We calculate the density, minimum direct gap and mean nearest-neighbour distance of 8 crystals that contain oxygen with PBEsol in VASP and collect the values in the table below. The mean atomic mass does not come from the calculations. It follows from the formula.

```
crystal         structure  density (g/cm³)  mean atomic mass (u)  minimum direct gap (eV)  mean nearest-neighbour distance (Å)
RbClO3             P2_1/m            2.910                    34                    5.508                               1.7859
Ca2MgP2H4O10          P-1            2.983                    17                    5.654                               1.4852
Mg2Sc3AlO8           R-3m            3.554                    24                    4.186                               1.9883
Sc3AlO6               R32            3.968                    26                    4.252                               1.9786
Ca4PdO6              R-3c            4.390                    33                    1.847                               2.1482
Sc3Zn2Ga3CdO12         Cm            5.322                    37                    2.170                               1.9769
Y2O3               P2_1/m            5.584                    45                    2.733                               2.2411
La3AgAu2O6           C2/m            7.426                    85                    2.616                               2.1002
```

Of all entries, La3AgAu2O6 reaches the highest density (7.426 g/cm³), while RbClO3 stays at the lowest (2.910 g/cm³). In most pairs of crystals, the one with the higher density also has the higher mean atomic mass.

Mg2Sc3AlO8 and RbClO3 go against this tendency: Mg2Sc3AlO8 has the higher density (3.554 g/cm³ against 2.910 g/cm³), yet its mean atomic mass is lower (24 u against 34 u). RbClO3 has heavier atoms than Mg2Sc3AlO8, yet it is less dense. The reason is the larger volume per atom of RbClO3, 19.277 Å³ compared with 11.296 Å³, and density is mass per volume.